**Table of minimum direct gaps for crystals that contain carbon**

Listed below are the calculated minimum direct gaps of 8 crystals that contain carbon. The calculations were done with HSEsol in VASP 6.6.1. We did not relax the structures again. They had already been relaxed with PBE. The column with the mean atomic mass contains no calculated values. These follow from the formula of each crystal.

| crystal | structure | mean atomic mass (u) | minimum direct gap (eV) |
|---|---|---|---|
| SiCO4 | I-4 | 17 | 9.08 |
| SrC2 | C2/c | 37 | 3.88 |
| VAlC2 | R3m | 25 | 2.09 |
| CoCO3 | R-3c | 24 | 4.63 |
| SiCO4 | P2_1 | 17 | 7.96 |
| Si3SnC4 | R3m | 31 | 2.89 |
| VTlC2 | R3m | 70 | 1.09 |
| HfSiC2 | Pm | 58 | 1.14 |

Looking down the table, one sees that the minimum direct gap mostly runs opposite to the mean atomic mass: crystals with a higher mean atomic mass usually have a smaller minimum direct gap. SrC2 is an exception to this trend: its mean atomic mass is higher than that of VAlC2 (37 u against 25 u), yet its minimum direct gap is larger (3.88 eV against 2.09 eV). Averaged over the 3 crystals that contain oxygen, the minimum direct gap is 7.22 eV. For the others, the mean is 2.22 eV.